## Calculated volume per atom, density and maximum zone-centre phonon frequency without LO shift for crystals that contain aluminium

Tblite calculations at the GFN1-xTB level gave the volume per atom, density and maximum zone-centre phonon frequency without LO shift of the 9 crystals that contain aluminium listed here. No calculation enters the mean atomic mass, which follows from the formula.

```json
[
  {"crystal": "AlP (zinc blende)", "mean atomic mass (u)": 28.98, "volume per atom (Å³)": 21.50, "density (g/cm³)": 2.24, "max. phonon at Γ, no LO shift (cm⁻¹)": 369},
  {"crystal": "Al2InBP4 (P3m1)", "mean atomic mass (u)": 37.94, "volume per atom (Å³)": 20.33, "density (g/cm³)": 3.10, "max. phonon at Γ, no LO shift (cm⁻¹)": 642},
  {"crystal": "Al5SbAsP3 (R3m)", "mean atomic mass (u)": 42.45, "volume per atom (Å³)": 22.07, "density (g/cm³)": 3.19, "max. phonon at Γ, no LO shift (cm⁻¹)": 422},
  {"crystal": "Al6GaAs6P (Imm2)", "mean atomic mass (u)": 50.87, "volume per atom (Å³)": 21.91, "density (g/cm³)": 3.86, "max. phonon at Γ, no LO shift (cm⁻¹)": 408},
  {"crystal": "Al5Ga2As7 (C2)", "mean atomic mass (u)": 57.06, "volume per atom (Å³)": 22.32, "density (g/cm³)": 4.25, "max. phonon at Γ, no LO shift (cm⁻¹)": 347},
  {"crystal": "AlGa2As2P (Pm)", "mean atomic mass (u)": 57.87, "volume per atom (Å³)": 22.78, "density (g/cm³)": 4.22, "max. phonon at Γ, no LO shift (cm⁻¹)": 365},
  {"crystal": "AlIn2P3 (P3m1)", "mean atomic mass (u)": 58.26, "volume per atom (Å³)": 24.62, "density (g/cm³)": 3.93, "max. phonon at Γ, no LO shift (cm⁻¹)": 368},
  {"crystal": "Al3Ga2SbAs4 (I-4m2)", "mean atomic mass (u)": 64.18, "volume per atom (Å³)": 23.37, "density (g/cm³)": 4.56, "max. phonon at Γ, no LO shift (cm⁻¹)": 371},
  {"crystal": "AlRh7 (Fm-3m)", "mean atomic mass (u)": 93.42, "volume per atom (Å³)": 13.52, "density (g/cm³)": 11.47, "max. phonon at Γ, no LO shift (cm⁻¹)": 276}
]
```

Crystals with a higher maximum zone-centre phonon frequency without LO shift mostly have a lower density. Compare Al5SbAsP3 and AlP: the maximum zone-centre phonon frequency without LO shift is 422 cm⁻¹ against 369 cm⁻¹, the density 3.19 g/cm³ against 2.24 g/cm³, so Al5SbAsP3 combines a higher maximum zone-centre phonon frequency without LO shift with a density that is higher. Al2InBP4 has the highest maximum zone-centre phonon frequency without LO shift in the table (642 cm⁻¹), and AlRh7 has the lowest (276 cm⁻¹).